For 6 crystals of space group P-6m2 that contain chlorine, the lattice parameter c and formation energy were calculated with PET-OMAD-S+D3(BJ) in UPET, and the results are collected below. Unlike the other columns, the mean atomic mass is not calculated but taken from the chemical formula.

| crystal | mean atomic mass (u) | c (Å) | formation energy (eV/atom) |
|---|---|---|---|
| Cd2BrCl3 | 68.5 | 10.16 | −0.922 |
| Zn2BrCl3 | 52.8 | 9.54 | −0.915 |
| Ca2BrCl3 | 44.4 | 10.61 | −2.281 |
| Mg2BrCl3 | 39.1 | 9.77 | −1.706 |
| YBe2N2Cl | 28.4 | 8.33 | −1.185 |
| Be2GaN2Cl | 25.2 | 8.01 | −0.638 |

The largest lattice parameter c belongs to Ca2BrCl3 (10.61 Å) and the smallest to Be2GaN2Cl (8.01 Å). On the whole, the lattice parameter c is smaller where the formation energy is higher, although the rule is not strict. One exception is Cd2BrCl3, which has a higher formation energy than Mg2BrCl3 (−0.922 eV/atom against −1.706 eV/atom) but a larger lattice parameter c (10.16 Å against 9.77 Å).